### Crystals of space group R3m that contain lead: elastic constant C13 and minimum optical phonon frequency

For 14 crystals of space group R3m that contain lead, the table gives the elastic constant C13 and minimum optical phonon frequency as calculated in SevenNet at the SevenNet-l3i5 level.

```json
[
  {"crystal": "CdPbTe2", "C13 (GPa)": 21, "min. optical phonon at Γ (cm⁻¹)": 12.88},
  {"crystal": "Zn4PbTe2Se3", "C13 (GPa)": 30, "min. optical phonon at Γ (cm⁻¹)": 12.47},
  {"crystal": "SnPbTeS", "C13 (GPa)": 30, "min. optical phonon at Γ (cm⁻¹)": 17.97},
  {"crystal": "CdPbSeS", "C13 (GPa)": 32, "min. optical phonon at Γ (cm⁻¹)": 48.14},
  {"crystal": "SiGePbC", "C13 (GPa)": 34, "min. optical phonon at Γ (cm⁻¹)": 27.42},
  {"crystal": "Ge4Sn5Pb", "C13 (GPa)": 36, "min. optical phonon at Γ (cm⁻¹)": 15.72},
  {"crystal": "MgPbSeS", "C13 (GPa)": 37, "min. optical phonon at Γ (cm⁻¹)": 55.83},
  {"crystal": "Ge2SnPb", "C13 (GPa)": 40, "min. optical phonon at Γ (cm⁻¹)": 32.17},
  {"crystal": "HfTiPb2O6", "C13 (GPa)": 66, "min. optical phonon at Γ (cm⁻¹)": -52.21},
  {"crystal": "ZrSnPb2O6", "C13 (GPa)": 68, "min. optical phonon at Γ (cm⁻¹)": -94.06},
  {"crystal": "HfSnPb2O6", "C13 (GPa)": 69, "min. optical phonon at Γ (cm⁻¹)": -89.81},
  {"crystal": "TiNbPb2O6", "C13 (GPa)": 78, "min. optical phonon at Γ (cm⁻¹)": -31.11},
  {"crystal": "Pd5SiPb", "C13 (GPa)": 83, "min. optical phonon at Γ (cm⁻¹)": 59.50},
  {"crystal": "GaPd5Pb", "C13 (GPa)": 98, "min. optical phonon at Γ (cm⁻¹)": 46.85}
]
```

The elastic constant C13 is highest for GaPd5Pb, at 98 GPa, and lowest for CdPbTe2, at 21 GPa. No clear trend links the minimum optical phonon frequency to the elastic constant C13 across these crystals. The mean elastic constant C13 is 27 GPa among the 3 crystals that contain tellurium and 58 GPa among the rest.

In this table, imaginary frequencies carry a negative sign. Any such value indicates that the structure is not stable in its present form.